Here is what I got for 11 crystals of space group P-6m2 that contain sulfur. The table lists their lattice parameter a and density of states near the Fermi level, all calculated with rev-vdW-DF2 in VASP.

| crystal | a (Å) | DOS within 0.2 eV of the Fermi level (states/eV per atom) |
|---|---|---|
| NbSnS4 | 3.462 | 0.57 |
| ZrReSe2S2 | 3.451 | 0.51 |
| NbReTe2S2 | 3.408 | 1.02 |
| VSbS4 | 3.370 | 0.55 |
| TiNbS4 | 3.326 | 0.56 |
| Nb2WS6 | 3.269 | 0.59 |
| Ti2WS6 | 3.262 | 0.29 |
| TaWS4 | 3.244 | 0.39 |
| NbMoS4 | 3.244 | 0.44 |
| NbWS4 | 3.244 | 0.43 |
| VWS4 | 3.166 | 0.33 |

As a rough trend, the entries with a larger lattice parameter a also have a higher density of states near the Fermi level. It doesn't hold for every pair. For ZrReSe2S2 I get a lattice parameter a of 3.451 Å and a density of states near the Fermi level of 0.51 states/eV per atom, for Nb2WS6 a lattice parameter a of 3.269 Å and a density of states near the Fermi level of 0.59 states/eV per atom, so ZrReSe2S2 has the larger lattice parameter a but its density of states near the Fermi level is lower. I also see this with NbSnS4 compared to NbReTe2S2. The lattice parameter a of NbSnS4 is larger, 3.462 Å against 3.408 Å, while its density of states near the Fermi level is lower, 0.57 states/eV per atom against 1.02 states/eV per atom. If you follow one element down its group, VWS4 0.33 states/eV per atom, NbWS4 0.43 states/eV per atom, TaWS4 0.39 states/eV per atom, the density of states near the Fermi level neither rises nor falls consistently. Nb2WS6 and Ti2WS6 are a good example that a similar lattice parameter a doesn't mean a similar density of states near the Fermi level. The lattice parameter a values are 3.269 Å and 3.262 Å, the density of states near the Fermi level values 0.59 states/eV per atom and 0.29 states/eV per atom. The 5 crystals that contain tungsten have a mean density of states near the Fermi level of 0.41 states/eV per atom, the others one of 0.61 states/eV per atom.